Below are 9 point defects in crystals that contain cobalt. The distance to the site's neighbours and change in volume per atom in the table come from MACE-MPA-0 calculations run in MACE.

```
crystal      crystal structure                      defect  mean distance to neighbours (Å)  change in volume (%)
Co3PtSi3Ge                  R3                    8.33% Ga                            2.702                  2.29
AlCoAg                    P3m1  Pb-doped, cell of 27 atoms                            2.980                  4.26
Fe5Co                     Cmmm                    11.1% Ni                            2.489                  0.02
Co5Ni4                  I4/mmm  Pd-doped, cell of 27 atoms                            2.548                  1.90
FeCo2NiB2                   Cm  Cr-doped, cell of 36 atoms                            2.476                 -0.11
GaCo3                 P6_3/mmc  Ge-doped, cell of 24 atoms                            2.547                 -0.13
CoNiPd2                   Pmm2                    12.5% Fe                            2.651                  0.27
Cd2Co3Cu3N2              P-4m2                    8.33% Mn                            1.906                  0.21
Fe2Co3Ge                 P-3m1  Ni-doped, cell of 36 atoms                            2.499                 -0.39
```

There is a tendency for the change in volume per atom to be larger where the distance to the site's neighbours is larger. An exception to this is Ge-doped GaCo3 compared with Cd2Co3Cu3N2 with 8.33% Mn. Its distance to the site's neighbours is larger (2.547 Å against 1.906 Å), and still its change in volume per atom (-0.13 %) is smaller than that of Cd2Co3Cu3N2 with 8.33% Mn (0.21 %). Ni-doped Fe2Co3Ge and Cr-doped FeCo2NiB2 are another exception: Ni-doped Fe2Co3Ge has the larger distance to the site's neighbours (2.499 Å against 2.476 Å), yet its change in volume per atom is smaller, at -0.39 % compared with -0.11 % for Cr-doped FeCo2NiB2.